Crystals of space group P3m1 that contain chlorine: lattice parameter a and formation energy

Here are the calculated lattice parameter a and formation energy of 14 crystals of space group P3m1 that contain chlorine. Method: PBE+D3(BJ), run in VASP.

```
crystal	a (Å)	formation energy (eV/atom)
NbBiCl	3.2353	-0.4717
VSbAs2Cl2	3.2897	-0.2161
AuBiSbCl	3.3545	0.0120
Zn2NCl	3.4440	-0.3028
NbSbP2Cl2	3.4711	-0.3110
As2PCl	3.6774	-0.0537
Lu2Bi2AsCl	3.7840	-0.6458
Y2Bi2AsCl	3.8939	-0.7264
CuBiSbCl	4.0220	-0.1240
In4I3Cl	4.2522	-0.6136
Hg2PCl	4.3100	-0.1095
InAuAsCl	4.3130	-0.1176
Cd2PCl	4.3170	-0.3327
CdHgAsCl	4.4712	-0.2541
```

We see no clear link between the formation energy and the lattice parameter a here. The lattice parameter a is largest for CdHgAsCl, with 4.4712 Å, and smallest for NbBiCl, with 3.2353 Å. For the 4 crystals that contain antimony, the lattice parameter a averages 3.5343 Å. The remaining crystals average 3.9698 Å.

Not all of these crystals may be possible to make. Some are known only from calculations.